The table below lists the minimum direct gaps of 6 crystals that contain gallium, calculated with G0W0@PBEsol in VASP 6.6.1. The structures were not relaxed with the method used for these calculations. They come from an earlier relaxation with PBE+D3(BJ). Keep in mind that the mean atomic mass is taken from the formula and is not an output of the calculations.

| crystal | structure | mean atomic mass (u) | minimum direct gap (eV) |
|---|---|---|---|
| Ga3InSe3S | P3m1 | 74.1 | 1.5 |
| GaInSe2 | P-6m2 | 85.6 | 1.2 |
| GaAuCl4 | C2/m | 68.1 | 2.9 |
| Ga3InSe2S2 | P3m1 | 68.3 | 1.8 |
| Ga3InTeSe3 | P3m1 | 86.1 | 0.8 |
| Ga2SeS | P6_3mc | 62.6 | 2.1 |

- Where the minimum direct gap is larger, the mean atomic mass is usually lower.
- The rule does not hold for every pair. Although GaAuCl4 has the larger minimum direct gap (2.9 eV, compared with 2.1 eV for Ga2SeS), its mean atomic mass of 68.1 u is higher than the 62.6 u of Ga2SeS.
- Of all the crystals in the table, GaAuCl4 has the largest minimum direct gap (2.9 eV) and Ga3InTeSe3 has the smallest minimum direct gap (0.8 eV).